**Table of maximum zone-centre phonon frequency without LO shift and mean nearest-neighbour distance for crystals of space group R3m**

The table below lists the maximum zone-centre phonon frequency without LO shift and mean nearest-neighbour distance of 13 crystals of space group R3m. All values were calculated with MACE-MPA-0 in MACE.

| crystal | max. phonon at Γ, no LO shift (cm⁻¹) | mean nearest-neighbour distance (Å) |
|---|---|---|
| ScBN2 | 911.2 | 1.7029 |
| HfSi6Ge3C4 | 800.4 | 2.0750 |
| Si9C5 | 729.0 | 1.9349 |
| MgTiO3 | 706.9 | 1.8804 |
| AlInSbN | 606.2 | 2.1702 |
| ScTiO3 | 574.8 | 1.9530 |
| Al2Ga2Sb3P | 401.4 | 2.5671 |
| Mg2PCl | 376.1 | 2.4571 |
| Mg4HgSe2S3 | 360.5 | 2.5209 |
| TaNb2Co8Mo | 319.1 | 2.4818 |
| Pt4Si3Ge | 303.0 | 2.4865 |
| In5SbAs4 | 208.3 | 2.6963 |
| CuSbSe2 | 177.9 | 2.5242 |

As a rule, crystals with a higher maximum zone-centre phonon frequency without LO shift have a smaller mean nearest-neighbour distance, though the tendency is not strict. One exception is Al2Ga2Sb3P. Its maximum zone-centre phonon frequency without LO shift is higher than that of TaNb2Co8Mo (401.4 cm⁻¹ against 319.1 cm⁻¹), yet its mean nearest-neighbour distance is larger (2.5671 Å against 2.4818 Å).

Whether all of these crystals can be prepared is not something these calculations can answer. Some are known only from calculations.